# The minimum direct gaps of crystals of three elements

We calculated the minimum direct gaps of 10 crystals of three elements with rSCAN in VASP, and the results are listed below. The crystal structures had been relaxed beforehand with PBEsol. The mean atomic mass is included for reference and follows from the formula alone.

| crystal | structure | minimum direct gap (eV) | mean atomic mass (u) |
|---|---|---|---|
| Si5GeN8 | Pm | 4.824 | 23.2 |
| B2SbAs | R3m | 1.585 | 54.6 |
| Sc4GaN5 | R-3m | 1.723 | 32.0 |
| Si3GeO8 | Cmmm | 4.645 | 23.7 |
| AlCuO2 | R-3m | 2.913 | 30.6 |
| Sc4AlN5 | R-3m | 1.694 | 27.7 |
| Zn3CdO4 | Cm | 0.762 | 46.6 |
| Ba2ZnAs2 | Ibam | 0.978 | 98.0 |
| GaAlN2 | P4/mmm | 2.846 | 31.2 |
| ScInN2 | R-3m | 3.086 | 46.9 |

The minimum direct gap ranges from 0.762 eV for Zn3CdO4 up to 4.824 eV for Si5GeN8. As a rule of thumb, the minimum direct gap tends to be smaller where the mean atomic mass is higher. There are exceptions. Not every crystal fits, though. ScInN2 has a higher mean atomic mass than Sc4AlN5 (46.9 u against 27.7 u), yet a larger minimum direct gap (3.086 eV against 1.694 eV). The mean atomic mass of Zn3CdO4, 46.6 u, is very close to that of ScInN2, 46.9 u. Their minimum direct gap is not: 0.762 eV for Zn3CdO4 and 3.086 eV for ScInN2.